## Net spin moment per atom and band gap of single layers

We report here the net spin moment per atom and band gap of 7 single layers, as calculated at the revPBE level in FLEUR MaX-R8.1. The geometries were taken from earlier relaxations performed with PBEsol.

| crystal | net moment per atom (μB) | band gap (eV) |
|---|---|---|
| MnBr2 | 1.667 | 1.5 |
| FeBr2 | 1.333 | 0.0 |
| CrBr3 | 0.750 | 1.7 |
| Cr2Br3Cl3 | 0.750 | 1.8 |
| CrCl3 | 0.750 | 1.9 |
| HfVSe2S2 | 0.182 | 0.0 |
| VSnSe4 | 0.137 | 0.0 |

At 1.667 μB, the net spin moment per atom of MnBr2 is the largest in the set. The smallest value, 0.137 μB, belongs to VSnSe4. Within this set, the net spin moment per atom does not vary with the band gap in any systematic way. The mean net spin moment per atom is 1.125 μB for the 4 crystals that contain bromine and 0.356 μB for those that do not.